For 12 crystals that contain oxygen I ran r2SCAN calculations in the unnamed plane-wave code. The table shows the resulting density and band gap. The mean atomic mass column comes straight from the chemical formula, not from the calculations.

| crystal | mean atomic mass (u) | density (g/cm³) | band gap (eV) |
|---|---|---|---|
| Ba2ScCuO4 (P4/mmm) | 56 | 5.47 | 2.37 |
| AlO3 (I4/mmm) | 19 | 3.87 | 0.00 |
| AlGa3O6 (R3) | 33 | 5.90 | 4.20 |
| SiO2 (P2_13) | 20 | 2.23 | 6.41 |
| PbO2 (fluorite) | 80 | 10.56 | 0.00 |
| SiO2 (I-43m) | 20 | 1.69 | 6.31 |
| Ta4O (P4/mmm) | 148 | 15.94 | 0.00 |
| Hf6Al2O15 (P2) | 59 | 8.79 | 4.63 |
| MgO (wurtzite) | 20 | 2.84 | 4.22 |
| SrVO3 (cubic perovskite) | 37 | 5.47 | 0.00 |
| SiO2 (P4_32_12) | 20 | 2.32 | 6.36 |
| SnO (P-62m) | 67 | 6.70 | 0.00 |

I get a mean band gap of 6.36 eV for the 3 crystals that contain silicon and 1.71 eV for all others. I see a tendency for a higher density to come with a smaller band gap, with a few entries that don't follow it. One case that doesn't fit is Hf6Al2O15 compared with AlO3. The density of Hf6Al2O15 is 8.79 g/cm³ and that of AlO3 is 3.87 g/cm³, but the band gap of Hf6Al2O15 (4.63 eV) is larger than the 0.00 eV of AlO3.